# Density and volume per atom of crystals of space group P-3m1

For 17 crystals of space group P-3m1 we computed the density and volume per atom with PET-OMat-S in UPET, and the results are collected in the table. The mean atomic mass is included for reference and is simply worked out from the formula of each crystal.

```
crystal	mean atomic mass (u)	density (g/cm³)	volume per atom (Å³)
YAl2Ge2	58	4.5	21.1
CoPdSn2	101	8.9	18.9
Nd2SeO2	80	6.7	19.7
TiAl2Ru3	68	8.0	13.9
Mg3Bi2	98	5.7	28.7
Y2SeO2	58	5.5	17.5
Ni3PdSi2	56	7.9	11.9
Ce2HfO6	62	8.1	12.7
EuMg2Bi2	124	6.4	31.9
CoCu2	62	9.0	11.5
HfTi2CN2	52	8.2	10.6
CsLi3S2	36	1.8	33.6
Ta2MoC3	82	12.5	11.0
Na6BiP	47	2.8	27.9
FePd2	90	10.3	14.4
MnPd	81	10.3	13.0
NbAlWC	79	9.2	14.2
```

Among these crystals, CsLi3S2 has the lowest density, 1.8 g/cm³, while Ta2MoC3 has the highest density, 12.5 g/cm³. A lower density is usually found in the crystals with a larger volume per atom, although not in every case. Compare FePd2 with Ni3PdSi2. Although FePd2 has a larger volume per atom (14.4 Å³ versus 11.9 Å³), its density is higher (10.3 g/cm³ versus 7.9 g/cm³). The higher density of FePd2 comes from the mass of its atoms. Their average is 90 u, against 56 u for Ni3PdSi2, and that more than offsets the extra volume per atom. The 3 crystals that contain carbon have a mean density of 10.0 g/cm³, the others one of 6.9 g/cm³.